For each of 8 crystals of space group P4/mmm, the Poisson's ratio, bulk modulus, elastic constant C33 and phonon-limited resistivity at 300 K were calculated using PBEsol as implemented in the unnamed plane-wave code, and the results are collected in the following table.

```json
[
  {"crystal": "Al3PtRu2", "Poisson's ratio": 0.2903, "bulk modulus (GPa)": 215, "C33 (GPa)": 366, "resistivity from phonons at 300 K (μΩ cm)": 9},
  {"crystal": "AlNi5As", "Poisson's ratio": 0.2999, "bulk modulus (GPa)": 193, "C33 (GPa)": 276, "resistivity from phonons at 300 K (μΩ cm)": 12},
  {"crystal": "Ru3WSi2", "Poisson's ratio": 0.2972, "bulk modulus (GPa)": 301, "C33 (GPa)": 480, "resistivity from phonons at 300 K (μΩ cm)": 16},
  {"crystal": "Ti4CN3", "Poisson's ratio": 0.2125, "bulk modulus (GPa)": 293, "C33 (GPa)": 628, "resistivity from phonons at 300 K (μΩ cm)": 17},
  {"crystal": "Hf2TaNbC4", "Poisson's ratio": 0.2011, "bulk modulus (GPa)": 291, "C33 (GPa)": 664, "resistivity from phonons at 300 K (μΩ cm)": 20},
  {"crystal": "Sc2ZnGa", "Poisson's ratio": 0.2635, "bulk modulus (GPa)": 86, "C33 (GPa)": 114, "resistivity from phonons at 300 K (μΩ cm)": 22},
  {"crystal": "Zr2TiTaN4", "Poisson's ratio": 0.2593, "bulk modulus (GPa)": 296, "C33 (GPa)": 620, "resistivity from phonons at 300 K (μΩ cm)": 25},
  {"crystal": "TiTaSi2", "Poisson's ratio": 0.3484, "bulk modulus (GPa)": 147, "C33 (GPa)": 359, "resistivity from phonons at 300 K (μΩ cm)": 46}
]
```

There is a general tendency for the Poisson's ratio to decrease as the elastic constant C33 increases. The trend does not hold for Ru3WSi2 and Sc2ZnGa. The elastic constant C33 is higher for Ru3WSi2 (480 GPa) than for Sc2ZnGa (114 GPa), but the Poisson's ratio of Ru3WSi2, 0.2972, is higher than the 0.2635 of Sc2ZnGa. Across the table, the Poisson's ratio is highest for TiTaSi2 (0.3484) and lowest for Hf2TaNbC4 (0.2011).